Computed elastic constant C33, mean nearest-neighbour distance and Young's modulus for crystals of space group I-4m2

Listed below are the elastic constant C33, mean nearest-neighbour distance and Young's modulus of 12 crystals of space group I-4m2, as calculated with PBEsol in the unnamed code. Of the listed quantities, only the mean atomic mass is not a calculated result, since the formula fixes it.

<table>
<tr><th>crystal</th><th>C33 (GPa)</th><th>mean nearest-neighbour distance (Å)</th><th>Young's modulus (GPa)</th><th>mean atomic mass (u)</th></tr>
<tr><td>Si4PbC5</td><td>318.2</td><td>1.93</td><td>341</td><td>38.0</td></tr>
<tr><td>Hf2SiGeO8</td><td>467.6</td><td>1.76</td><td>255</td><td>48.8</td></tr>
<tr><td>Hf2SiSnO8</td><td>439.5</td><td>1.84</td><td>185</td><td>52.6</td></tr>
<tr><td>Al3SbAs2</td><td>95.6</td><td>2.51</td><td>89</td><td>58.8</td></tr>
<tr><td>CaCoNiGe2</td><td>159.7</td><td>2.48</td><td>135</td><td>60.6</td></tr>
<tr><td>NbAl2Ru</td><td>217.6</td><td>2.75</td><td>151</td><td>62.0</td></tr>
<tr><td>TiGa2Ag</td><td>157.6</td><td>2.72</td><td>121</td><td>73.8</td></tr>
<tr><td>Ga3Sb2P</td><td>93.6</td><td>2.52</td><td>89</td><td>80.6</td></tr>
<tr><td>TiGaAgRu</td><td>235.9</td><td>2.66</td><td>97</td><td>81.6</td></tr>
<tr><td>Ga3Sb2As</td><td>88.1</td><td>2.56</td><td>84</td><td>87.9</td></tr>
<tr><td>WMoC</td><td>526.1</td><td>2.07</td><td>480</td><td>97.3</td></tr>
<tr><td>In5Bi2P3</td><td>70.7</td><td>2.64</td><td>55</td><td>108.5</td></tr>
</table>

On the whole, elastic constant C33 follows Young's modulus: where the Young's modulus is higher, the elastic constant C33 tends to be higher. Against this tendency, CaCoNiGe2 has a higher Young's modulus than TiGaAgRu (135 GPa against 97 GPa) but a lower elastic constant C33 (159.7 GPa against 235.9 GPa). Of all entries, WMoC has the highest elastic constant C33 (526.1 GPa) and In5Bi2P3 the lowest (70.7 GPa). Of the entries, 3 contain silicon. Their mean elastic constant C33 is 408.4 GPa, while the remaining crystals average 182.8 GPa.